# Calculated electron affinity and ionisation energy of sheets that contain tellurium

This report covers 7 sheets that contain tellurium. Their electron affinity and ionisation energy were obtained from HSE06 calculations carried out in VASP 6.6.1 and are given in the following table. All calculations start from structures that had previously been relaxed with LDA.

<table>
<tr><th>crystal</th><th>electron affinity (eV)</th><th>ionisation energy (eV)</th></tr>
<tr><td>ScTeCl</td><td>4.542</td><td>7.5</td></tr>
<tr><td>Sc2TeSe2</td><td>4.261</td><td>6.0</td></tr>
<tr><td>Sb8TeSe6S5</td><td>4.249</td><td>5.3</td></tr>
<tr><td>Bi3SbTe6</td><td>4.190</td><td>5.5</td></tr>
<tr><td>CrGeTe3</td><td>4.188</td><td>5.1</td></tr>
<tr><td>Bi2Te3</td><td>4.182</td><td>5.7</td></tr>
<tr><td>Sb2Te3</td><td>4.021</td><td>5.0</td></tr>
</table>

At the upper end of the range, ScTeCl reaches an electron affinity of 4.542 eV. At the lower end stands Sb2Te3, with 4.021 eV. In general, the higher the ionisation energy, the larger the electron affinity, with some exceptions. The comparison of Bi2Te3 with Sb8TeSe6S5 runs against this tendency. Although the ionisation energy of Bi2Te3 is higher, at 5.7 eV compared with 5.3 eV, its electron affinity of 4.182 eV is smaller than the 4.249 eV of Sb8TeSe6S5. A distinction can be drawn between the 3 crystals that contain antimony, with a mean electron affinity of 4.153 eV, and the rest, with 4.293 eV.